Films that contain aluminium: computed mean nearest-neighbour distance and surface energy

Here are the calculated mean nearest-neighbour distance and surface energy for 8 films that contain aluminium, obtained with PET-MAD-S 1.6+D3(BJ) in UPET.

```
crystal           crystal structure    film  mean nearest-neighbour distance (Å)  surface energy (J/m²)
Al2GaIn2Sb5(100)               Imm2   6.8 Å                                2.675                   0.68
AlSb(110)               zinc blende   6.6 Å                                2.646                   0.78
AlInSbAs(11-20)                P3m1  17.3 Å                                2.535                   0.65
AlIn2As2P(010)                   Cm   8.3 Å                                2.441                   0.82
Al3GaAsP3(11-20)                R3m   9.7 Å                                2.345                   1.08
Al2O3(0001)                    R-3c  17.5 Å                                1.819                   2.12
Li5AlO4(010)                   Pmmn  12.8 Å                                1.817                   1.42
AlBN2(11-20)                   P3m1  12.8 Å                                1.575                   0.89
```

There is a tendency for the mean nearest-neighbour distance to be smaller in crystals whose surface energy is higher. Not every pair follows the tendency. Al2O3(0001) has a higher surface energy than AlBN2(11-20) (2.12 J/m² against 0.89 J/m²), yet its mean nearest-neighbour distance of 1.819 Å is larger than the 1.575 Å of AlBN2(11-20).